For 20 crystals of space group P-1, the density and band gap were calculated with PBEsol, using GPAW, and the results are collected in the table. Band gaps calculated with PBEsol are usually smaller than measured ones.

| crystal | density (g/cm³) | band gap (eV) |
|---|---|---|
| ZrHfPb4 | 12.47 | 0.00 |
| TaV3B4 | 8.21 | 0.00 |
| Hf2SiSnO8 | 7.82 | 2.97 |
| PdPt3Se4S4 | 7.45 | 0.59 |
| ZrHfSn2O8 | 7.10 | 2.64 |
| Rh2SbSe8 | 6.87 | 0.00 |
| Zr2HfSnO8 | 6.72 | 2.62 |
| TaVO5 | 6.68 | 1.66 |
| Ge2Sb2Te5 | 6.40 | 0.00 |
| RhSb2Se8 | 6.34 | 0.00 |
| SiGe2SnO8 | 5.99 | 1.78 |
| Cd3AuP6 | 5.93 | 0.00 |
| VCdAsO6 | 5.31 | 1.38 |
| BaCdAs2O7 | 5.29 | 2.60 |
| PbBiP12 | 5.10 | 0.00 |
| MnP4 | 4.17 | 0.44 |
| SrV2P4O14 | 3.46 | 0.00 |
| V2O5 | 3.34 | 1.82 |
| Na4SiO4 | 2.64 | 3.28 |
| Li9Al4 | 1.32 | 0.00 |

- The density spans from 1.32 g/cm³ for Li9Al4 to 12.47 g/cm³ for ZrHfPb4.
- Between the density and the band gap, no consistent trend can be seen here.
- Splitting the table into the 3 crystals that contain zirconium and the rest gives mean density values of 8.76 g/cm³ and 5.43 g/cm³.
- SiGe2SnO8 and Cd3AuP6 sit almost level in density (5.99 g/cm³ and 5.93 g/cm³), while their band gap values, 1.78 eV and 0.00 eV, are well apart.